## Electron affinity, band gap and ionisation energy of films that contain silicon

The following table gives calculated electron affinity, band gap and ionisation energy for 6 films that contain silicon. The calculations used vdW-DF-C09 and were carried out with SIESTA. Structural relaxation was carried out separately, with PBEsol, before the properties were computed.

| crystal | crystal structure | film | electron affinity (eV) | band gap (eV) | ionisation energy (eV) |
|---|---|---|---|---|---|
| ZnSiBiAs(11-20) | R3m | 4.2 Å | 4.094 | 0.8 | 4.87 |
| Mg2Si2SeO5(100) | – | 12 Å, Se at the surface | 3.325 | 0.8 | 4.16 |
| Si3N4(0001) | P6_3/m | 7.3 Å | 3.990 | 1.8 | 5.79 |
| Mg2Si2SO5(100) | – | 12 Å, S at the surface | 3.382 | 2.5 | 5.91 |
| SiGeO4(100) | P-42_1m | 8.6 Å | 5.605 | 2.8 | 8.39 |
| MgSiO3(100) | – | 12 Å, O at the surface | 3.293 | 4.5 | 7.82 |

The ionisation energy and the band gap broadly increase together: where the ionisation energy is higher, the band gap is usually larger. One case that departs from this is SiGeO4(100), whose ionisation energy of 8.39 eV exceeds the 7.82 eV of MgSiO3(100), while its band gap of 2.8 eV is smaller than the 4.5 eV of MgSiO3(100).